The band gap and electron affinity of films with (100) faces

For 14 films with (100) faces, the table shows the band gap and electron affinity. These were obtained from PBE calculations in VASP 6.6.1.

```
crystal	crystal structure	film	band gap (eV)	electron affinity (eV)
ScPO4(100)	I-4	5.7 Å	4.743	3.0
MgZnF4(100)	Cmmm	13.4 Å	4.282	4.7
SrCaH4(100)	Pmn2_1	3.7 Å	3.367	1.7
Na3Ag2Cl5(100)	C2/m	11.5 Å	2.350	4.4
Ga2SeS2(100)	Imm2	7.5 Å	2.222	3.9
ZrTiO4(100)	C2/m	10.3 Å	1.960	4.0
Mg5Te2S3(100)	I-4m2	4.3 Å	1.810	3.1
CdHg4Se5(100)	I-4m2	4.4 Å	1.203	4.3
CuBiSCl2(100)	Cmcm	8.0 Å	0.936	4.4
YScN2(100)	P4/nmm	10.1 Å	0.583	2.4
Pb6Te2SeS3(100)	C2/m	19.8 Å	0.549	4.0
GaIn4Bi5(100)	I-4m2	4.8 Å	0.522	3.9
GaIn2N3(100)	Cmc2_1	10.4 Å	0.496	4.7
NaZnSb(100)	P4/nmm	4.5 Å	0.354	3.1
```

Knowing the band gap of a crystal here says little about its electron affinity.